# Elastic constant C33 and maximum zone-centre phonon frequency without LO shift of crystals of space group R3

What follows are the calculated elastic constant C33 and maximum zone-centre phonon frequency without LO shift of 11 crystals of space group R3. The method was PBEsol, and the program was VASP. The mean atomic mass is not a computed result. It follows directly from each formula.

\begin{tabular}{lrrr}
\hline
crystal & mean atomic mass (u) & C33 (GPa) & max. phonon at Γ, no LO shift (cm⁻¹) \\
\hline
MgZnGe2O6 & 33.1 & 273.7 & 681.0 \\
Mg2TiSiO6 & 22.1 & 293.4 & 719.1 \\
Ti2AlCuO6 & 28.2 & 304.0 & 708.8 \\
MgZnSi2O6 & 24.2 & 327.1 & 772.8 \\
Sc2AlGaSe6 & 66.0 & 81.8 & 321.1 \\
ZnCdGe2O6 & 41.9 & 201.6 & 673.0 \\
ScAl2GaO6 & 26.5 & 342.2 & 691.9 \\
Hf2ZnCdO6 & 63.1 & 191.7 & 662.1 \\
LuAl3O6 & 35.2 & 313.5 & 730.8 \\
MgZnSn2O6 & 42.3 & 219.9 & 610.4 \\
ZnCdSn2O6 & 51.1 & 179.5 & 600.6 \\
\hline
\end{tabular}

Look down the table, and a pattern appears. A higher elastic constant C33 generally goes with a higher maximum zone-centre phonon frequency without LO shift. ScAl2GaO6 and Mg2TiSiO6 go against this tendency. ScAl2GaO6 has the higher elastic constant C33, 342.2 GPa against 293.4 GPa. Yet its maximum zone-centre phonon frequency without LO shift is lower, 691.9 cm⁻¹ against 719.1 cm⁻¹. Of all the crystals here, ScAl2GaO6 has the highest elastic constant C33, at 342.2 GPa. Sc2AlGaSe6 has the lowest, at 81.8 GPa.